Volume per atom and density for crystals that contain titanium

Here are volume per atom and density for 9 crystals that contain titanium. The calculations used PBE and were carried out in VASP. Mean atomic masses were not calculated by the method. They are taken from the formula.

| crystal | structure | volume per atom (Å³) | density (g/cm³) | mean atomic mass (u) |
|---|---|---|---|---|
| TiTa4 | P6/mmm | 28.14 | 9.11 | 154 |
| Hf2Ti | P6/mmm | 20.47 | 10.95 | 135 |
| TiTe3Se | R-3m | 29.24 | 5.79 | 102 |
| Ti5Re3 | Im-3m | 15.49 | 10.69 | 100 |
| Ti5MoSi | P4/mmm | 17.29 | 4.99 | 52 |
| SrTiC | P4/mmm | 17.95 | 4.55 | 49 |
| Ti5C | P6mm | 17.93 | 3.88 | 42 |
| TiAl3 | Cu3Au type | 15.75 | 3.40 | 32 |
| Ti2H3 | P-3m1 | 8.04 | 4.08 | 20 |

The volume per atom ranges from 8.04 Å³ for Ti2H3 to 29.24 Å³ for TiTe3Se. The volumes per atom mostly follow the mean atomic masses. A crystal with a higher mean atomic mass usually has a larger volume per atom.

Ti5Re3 and Ti5C are one exception to this. The mean atomic mass of Ti5Re3 is higher (100 u against 42 u). Its volume per atom is smaller (15.49 Å³ against 17.93 Å³). TiTe3Se and Ti5Re3 are close in mean atomic mass (102 u and 100 u). They are far apart in volume per atom (29.24 Å³ and 15.49 Å³).